## Transverse speed of sound, band gap and bulk modulus for a set of crystals that contain selenium

For 11 crystals that contain selenium, the transverse speed of sound, band gap and bulk modulus given below were obtained from PBE calculations carried out in the unnamed plane-wave code.

| crystal | structure | transverse speed of sound (km/s) | band gap (eV) | bulk modulus (GPa) |
|---|---|---|---|---|
| K2Li2GeSe4 | Fddd | 1.735 | 1.35 | 23 |
| ZnNiSe2 | R-3m | 2.129 | 0.00 | 83 |
| MgZn3Se4 | Pm-3m | 2.457 | 0.00 | 67 |
| Mg2Zn3Te3Se2 | R3m | 2.046 | 0.68 | 43 |
| Ga2HgSe4 | I-4 | 1.787 | 0.91 | 31 |
| CdHgTeSe | P3m1 | 1.417 | 0.00 | 38 |
| Sn4SeS7 | R3m | 2.356 | 0.97 | 37 |
| HfSe2O6 | P2_1/c | 1.970 | 4.23 | 28 |
| Na3SbSe2S2 | Fmm2 | 1.557 | 1.38 | 17 |
| Sn4Te2SeS5 | Cm | 1.859 | 0.00 | 31 |
| GaInSe3 | R-3 | 1.659 | 0.00 | 59 |

A larger band gap is, for most entries, accompanied by a lower bulk modulus. One exception concerns Mg2Zn3Te3Se2 and Sn4Te2SeS5. The band gap is larger for Mg2Zn3Te3Se2 (0.68 eV) than for Sn4Te2SeS5 (0.00 eV), whereas the bulk modulus is higher for Mg2Zn3Te3Se2 (43 GPa) than for Sn4Te2SeS5 (31 GPa). With PBE, calculated band gaps are usually smaller than the measured values.